### Computed density, mean nearest-neighbour distance and formation energy for a set of crystals of space group C222

We calculated the density, mean nearest-neighbour distance and formation energy of 8 crystals of space group C222 with PBE in CP2K 2026.2. The results are collected in the table below. The column with the mean atomic mass was not calculated. It is obtained from the formula of each crystal. Volumes calculated with PBE are usually slightly larger than measured ones. The densities are therefore slightly too low.

\begin{tabular}{lrrrr}
\hline
crystal & density (g/cm³) & mean nearest-neighbour distance (Å) & mean atomic mass (u) & formation energy (eV/atom) \\
\hline
Ta4Al11Pt & 7.9 & 2.70 & 75.98 & -0.36 \\
Hf2WMoSi8 & 8.0 & 2.54 & 71.79 & -0.40 \\
Ta4Al11Rh & 7.4 & 2.71 & 70.22 & -0.33 \\
Zr2WMoSi8 & 6.3 & 2.56 & 57.24 & -0.40 \\
Ti2SiGe3 & 6.0 & 2.61 & 56.95 & -0.42 \\
Ti2WMoSi8 & 6.0 & 2.51 & 50.02 & -0.44 \\
Ti2Si3Ge & 4.7 & 2.55 & 42.10 & -0.48 \\
HfSi2O6 & 3.6 & 1.66 & 36.74 & -2.95 \\
\hline
\end{tabular}

The table shows a tendency for the formation energy to increase with the mean nearest-neighbour distance. Some crystals do not fit this tendency. Ti2SiGe3 and Hf2WMoSi8 do not follow this tendency. Ti2SiGe3 has the larger mean nearest-neighbour distance (2.61 Å against 2.54 Å), but its formation energy is lower (-0.42 eV/atom against -0.40 eV/atom).